### Table of band gap and effective hole mass for single layers

Included here are 9 single layers, each with its band gap and effective hole mass. The calculations were carried out in VASP at the PBEsol level.

```
crystal      band gap (eV)  hole mass (mₑ)
Mg3CdO4                1.8            2.19
Sn3TeSe5               0.5            0.37
GeSn2Se4S2             0.5            0.39
MgTiO3                 3.5            1.94
Ge5SnTe3Se3            0.6            0.15
Sb2Te2S                0.8            0.32
PH6CF                  4.1            3.07
Sb2SeS2                0.8            0.63
Zr2HfSnO8              2.7            2.18
```

As a rule, though not without exception, a larger band gap is accompanied by a larger effective hole mass in this set. MgTiO3 and Mg3CdO4 go against this tendency. The band gap of MgTiO3 is larger (3.5 eV compared with 1.8 eV), but its effective hole mass, at 1.94 mₑ, is smaller than the 2.19 mₑ of Mg3CdO4. Taking only the 4 crystals that contain selenium, the mean effective hole mass comes to 0.39 mₑ. The other crystals give a mean of 1.94 mₑ.